**Crystals of two elements: mean nearest-neighbour distance, density, band gap and Young's modulus**

We calculated the mean nearest-neighbour distance, density, band gap and Young's modulus of 8 crystals of two elements. The method was rev-vdW-DF2, and the program was VASP.

<table>
<tr><th>crystal</th><th>structure</th><th>mean nearest-neighbour distance (Å)</th><th>density (g/cm³)</th><th>band gap (eV)</th><th>Young's modulus (GPa)</th></tr>
<tr><td>TiSe2</td><td>CdI2 type</td><td>2.555</td><td>5.32</td><td>0.000</td><td>66.8</td></tr>
<tr><td>InN</td><td>NiAs type</td><td>2.366</td><td>8.09</td><td>0.000</td><td>103.2</td></tr>
<tr><td>HfTe2</td><td>P6_3/mmc</td><td>2.903</td><td>7.92</td><td>0.000</td><td>38.9</td></tr>
<tr><td>As2O3</td><td>Fd-3m</td><td>1.835</td><td>4.03</td><td>4.018</td><td>26.3</td></tr>
<tr><td>Cu3Pt</td><td>Cu3Au type</td><td>2.620</td><td>12.59</td><td>0.000</td><td>155.2</td></tr>
<tr><td>HO</td><td>P4_12_12</td><td>1.012</td><td>1.88</td><td>4.045</td><td>41.3</td></tr>
<tr><td>TlI</td><td>rock salt</td><td>3.492</td><td>6.46</td><td>1.957</td><td>17.8</td></tr>
<tr><td>TaSe2</td><td>CdI2 type</td><td>2.606</td><td>8.60</td><td>0.000</td><td>74.8</td></tr>
</table>

Crystals with a higher density tend to have a higher Young's modulus. The trend is not strict. An example against the trend is TlI. Its density of 6.46 g/cm³ exceeds the 1.88 g/cm³ of HO. Its Young's modulus of 17.8 GPa is nonetheless lower than that of HO, which is 41.3 GPa. The Young's modulus of Cu3Pt is the highest in this set, at 155.2 GPa. At the other end, TlI has a Young's modulus of 17.8 GPa.